Table of minimum direct gap, electron affinity and ionisation energy for films that contain oxygen

We calculate the minimum direct gap, electron affinity and ionisation energy of 12 films that contain oxygen. We use HSE06@PBE and run the calculations in GPAW 26.7.0. The table below shows the results. Before these calculations we relax all structures with PBEsol.

```
crystal,crystal structure,film,minimum direct gap (eV),electron affinity (eV),ionisation energy (eV)
ZrGeO4(100),Cmmm,9.8 Å,2.39,6.49,8.873
Na2O(111),antifluorite,16.0 Å,3.05,1.29,4.345
SrMoSnO6(11-20),P312,8.0 Å,3.40,5.04,8.416
CsSbO2(001),C2/c,4.7 Å,3.75,1.65,5.245
AlGaO3(11-20),R3m,10.8 Å,4.08,4.12,8.115
TaInO4(001),–,"8 Å, O at the surface",4.31,3.53,7.841
HfO2(110),I4_1/amd,4.2 Å,4.52,2.07,6.568
Na2LiN3O6(010),Imm2,5.1 Å,4.57,1.92,6.329
YAlO3(100),Pnma,5.3 Å,4.85,2.17,7.022
MgTa2O6(110),Pmn2_1,8.9 Å,4.95,4.57,9.514
CaLi2GeO4(100),I-42m,12.8 Å,5.34,3.06,8.394
AlHO2(010),Pnma,7.1 Å,5.70,2.21,7.896
```

- At the top of the electron affinity scale stands ZrGeO4(100), with 6.49 eV. At the bottom stands Na2O(111), with 1.29 eV.
- Crystals with a larger electron affinity mostly have a higher ionisation energy as well.
- An exception is ZrGeO4(100) against MgTa2O6(110). Its electron affinity is larger (6.49 eV against 4.57 eV), yet its ionisation energy is lower (8.873 eV against 9.514 eV).